# Crystals of space group P3m1, calculated formation energy and mean nearest-neighbour distance

For 9 crystals of space group P3m1, the formation energy and mean nearest-neighbour distance were computed at the PBEsol level in GPAW and are listed here. The mean atomic mass in the table was taken from the formula, not calculated. It was not shown by these calculations that all the crystals can be made. Some of them are only on paper.

```
crystal     mean atomic mass (u)  formation energy (eV/atom)  mean nearest-neighbour distance (Å)
Si5Sn3C4                   45.38                      0.5146                                 2.05
AlBSbAs                    58.62                      0.3553                                 2.31
AuSbSe2                   119.17                      0.0698                                 2.58
Si7Ge5                     46.65                      0.0311                                 2.39
Cu6Te2Se3S                 75.45                     -0.0815                                 2.38
CuAgAu4Sn6                139.30                     -0.1698                                 2.75
YAuTe2                    135.27                     -0.7428                                 2.85
Zn3CdS4                    54.60                     -0.7591                                 2.34
TiTeO                      63.82                     -1.7262                                 2.26
```

There was a general trend in the table for the mean nearest-neighbour distance to be larger when the mean atomic mass was higher. TiTeO and Si7Ge5 went against the tendency. The mean atomic mass was higher for TiTeO (63.82 u) than for Si7Ge5 (46.65 u), while the mean nearest-neighbour distance of TiTeO (2.26 Å) was smaller than that of Si7Ge5 (2.39 Å). The mean nearest-neighbour distance was largest for YAuTe2 (2.85 Å) and smallest for Si5Sn3C4 (2.05 Å).